Computed shear modulus and minimum direct gap for crystals that contain zinc

Calculations with vdW-DF-C09, run in SIESTA 5.4.2, supply the shear modulus and minimum direct gap of the 10 crystals that contain zinc in the table. The mean atomic mass in the table follows from the formula and not from the calculations.

```
crystal       structure  mean atomic mass (u)  shear modulus (GPa)  minimum direct gap (eV)
Zn2AsI              R3m                  83.1                14.44                    0.495
ZnCl2              R-3m                  45.4                18.59                    4.487
Li2ZnSnS4         I-42m                  40.8                19.02                    1.657
Zn2SeS            P-4m2                  60.4                19.34                    1.753
Zn2TeSe            P3m1                  84.3                22.97                    0.708
Zn2SeS              R3m                  60.4                23.90                    1.594
Sc2Zn2S5          P-3m1                  42.3                35.44                    1.796
LiZnP      half-Heusler                  34.4                56.11                    1.638
ZnSiN2              R3m                  30.4                90.63                    0.710
LiZnN      half-Heusler                  28.8               116.81                    0.602
```

LiZnN has the highest shear modulus in the table, 116.81 GPa, and Zn2AsI the lowest, 14.44 GPa. Crystals with a higher mean atomic mass tend to have a lower shear modulus. Zn2TeSe and ZnCl2 run against this trend: Zn2TeSe has the higher mean atomic mass (84.3 u against 45.4 u), yet its shear modulus is higher, 22.97 GPa against 18.59 GPa. Averaged over the 3 crystals that contain lithium, the shear modulus comes to 63.98 GPa, compared with 32.19 GPa for the rest.